# Calculated effective electron mass, volume per atom and band gap for crystals that contain iodine

The table below lists the effective electron mass, volume per atom and band gap of 12 crystals that contain iodine, calculated with PBE in CP2K. The mean atomic mass in the table is not a result of the calculations but follows directly from the formula.

```
crystal,electron mass (mₑ),mean atomic mass (u),volume per atom (Å³),band gap (eV)
Cs2KSbI6 (Fm-3m),0.4,118.8,53.3,2.3
Cs2NaPb3I9 (P-3m1),0.2,136.8,52.7,1.4
Cs2Pb2I5Br (I4/mmm),0.2,139.5,51.4,1.3
Cs4Sn3PbI12 (I4/m),0.2,130.9,49.9,0.9
CsPbIBr2 (P4/mmm),0.2,125.4,47.0,1.5
SrI2 (fluorite),0.3,113.8,44.2,3.1
LiBiI4 (Imma),0.4,120.6,41.6,1.6
Ca2SbI (P3m1),0.7,82.2,39.6,1.6
Cs2GaTlI3F3 (R3m),0.6,97.8,37.2,1.1
CaZnAsI (R3m),0.1,76.8,31.1,1.1
MgScS2I (I-4m2),1.0,52.1,27.6,1.9
BaBIF4 (F-43m),0.4,50.1,20.2,4.7
```

Mean atomic mass and volume per atom follow each other loosely: the crystals with a higher mean atomic mass are mostly those with a larger volume per atom. A counterexample is given by Cs4Sn3PbI12 and Cs2KSbI6. Although Cs4Sn3PbI12 has the higher mean atomic mass (130.9 u against 118.8 u), a smaller volume per atom is obtained for it (49.9 Å³ against 53.3 Å³). Of all entries, Cs2KSbI6 has the largest volume per atom, at 53.3 Å³, while BaBIF4 has the smallest volume per atom, at 20.2 Å³.

As PBE typically overestimates volumes slightly, the calculated densities are expected to be slightly too low.